The table below lists maximum zone-centre phonon frequency without LO shift and volume per atom for 13 crystals of two elements, calculated with vdW-DF3-opt1 in Quantum ESPRESSO 7.5.

```
crystal     structure  max. phonon at Γ, no LO shift (cm⁻¹)  volume per atom (Å³)
SiTe2            Ibam                                 391.7                  32.8
HfSe2       CdI2 type                                 216.1                  24.5
BaC2             C2/m                                1864.2                  22.6
SrC2             C2/m                                1885.7                  18.7
Ti3Sn      Cu3Au type                                 243.2                  17.4
TaPd        CsCl type                                  89.1                  16.4
CaC2             C2/m                                1894.6                  15.6
Pt2Si    antifluorite                                 325.9                  15.5
Pd2Si    antifluorite                                 317.9                  15.3
TiS         NiAs type                                 355.5                  14.5
WO3            P4/nmm                                1037.2                  14.0
CaF2         fluorite                                 328.0                  13.2
MgC2             C2/m                                1908.2                  11.9
```

Within this set, the maximum zone-centre phonon frequency without LO shift gives no clear indication of the volume per atom. The series MgC2 11.9 Å³, CaC2 15.6 Å³, SrC2 18.7 Å³, BaC2 22.6 Å³ replaces one element by the next heavier member of its group each time. The volume per atom increases at every step. Of all entries, SiTe2 has the largest volume per atom (32.8 Å³) and MgC2 the smallest (11.9 Å³).